**Computed transverse speed of sound, formation energy and longitudinal speed of sound for crystals of space group Cmmm that contain oxygen**

Below are 17 crystals of space group Cmmm that contain oxygen. For each one the table gives the transverse speed of sound, formation energy and longitudinal speed of sound, as calculated with SevenNet-l3i5 in SevenNet.

| crystal | transverse speed of sound (km/s) | formation energy (eV/atom) | longitudinal speed of sound (km/s) |
|---|---|---|---|
| YTaO4 | 3.3 | -3.1278 | 6.30 |
| Ba3Zr2SnO9 | 3.8 | -2.8953 | 6.51 |
| TiSiO4 | 5.7 | -2.7660 | 9.83 |
| NbAlO4 | 4.7 | -2.6755 | 8.46 |
| KLiTa2O6 | 3.9 | -2.6147 | 6.37 |
| Ba3HfSn2O9 | 3.6 | -2.5956 | 6.08 |
| Sr4TiRuO8 | 3.4 | -2.5722 | 6.23 |
| HfGeO4 | 3.7 | -2.5152 | 6.75 |
| TaNbO4 | 3.0 | -2.5061 | 6.40 |
| ZrNb3O8 | 2.9 | -2.5021 | 7.05 |
| Mg3ZnO4 | 4.4 | -2.3534 | 7.83 |
| HfTeO4 | 3.0 | -2.1291 | 5.78 |
| NbBiO4 | 2.8 | -1.9274 | 5.53 |
| RuGeO4 | 3.7 | -1.2354 | 7.31 |
| Na7InO4 | 2.1 | -0.9920 | 4.02 |
| Zn2SeO | 2.1 | -0.9399 | 4.40 |
| IrRuO4 | 2.9 | -0.8974 | 6.26 |

Of all entries, IrRuO4 has the highest formation energy at -0.8974 eV/atom, and YTaO4 has the lowest formation energy at -3.1278 eV/atom. On the whole, transverse speed of sound and formation energy pull in opposite directions here: where the transverse speed of sound is higher, the formation energy is usually lower. Exceptions exist. Take Mg3ZnO4: its transverse speed of sound, 4.4 km/s, is higher than that of YTaO4, 3.3 km/s. Yet its formation energy, -2.3534 eV/atom, is higher than that of YTaO4, -3.1278 eV/atom. Splitting the table, the 3 entries that contain ruthenium come out at a mean formation energy of -1.5683 eV/atom, compared with -2.3243 eV/atom for the remainder.

Keep in mind that a calculation like this cannot show whether each crystal can be made. Some are known only on paper.